Lattice parameter b and volume per atom of crystals of space group Immm that contain carbon

The lattice parameter b and volume per atom given here for 19 crystals of space group Immm that contain carbon were obtained by calculation, using PET-OMAD-S as implemented in UPET 0.3.1.

| crystal | b (Å) | volume per atom (Å³) |
|---|---|---|
| Ti4VCN4 | 4.178 | 9.22 |
| Ti3C2N | 4.258 | 9.67 |
| Nb3V2CN4 | 4.261 | 9.84 |
| TiNb2C3 | 4.401 | 10.66 |
| TaNb2CN2 | 4.379 | 10.73 |
| Nb3CN2 | 4.370 | 10.75 |
| Nb5C2N3 | 4.386 | 10.76 |
| Ta6NbC7 | 4.440 | 10.95 |
| Ta2NbC3 | 4.439 | 10.97 |
| Ta2Nb3C5 | 4.446 | 10.99 |
| ZrTa6C7 | 4.468 | 11.15 |
| Zr2Nb3CN4 | 4.431 | 11.16 |
| ZrTa4C5 | 4.479 | 11.23 |
| Hf2TaC3 | 4.541 | 11.73 |
| Zr2TaC3 | 4.579 | 12.02 |
| ZrHf2C3 | 4.630 | 12.41 |
| Ta2GeC | 5.128 | 14.63 |
| Ca3MgC8 | 6.213 | 15.81 |
| KC | 5.995 | 25.46 |

The volume per atom ranges from 9.22 Å³ for Ti4VCN4 to 25.46 Å³ for KC. Crystals with a larger lattice parameter b mostly have a larger volume per atom as well, though not in every case. TiNb2C3 and Nb3CN2 go against this tendency. The lattice parameter b of TiNb2C3 (4.401 Å) is larger than that of Nb3CN2 (4.370 Å), yet its volume per atom (10.66 Å³) is smaller than the volume per atom of Nb3CN2 (10.75 Å³).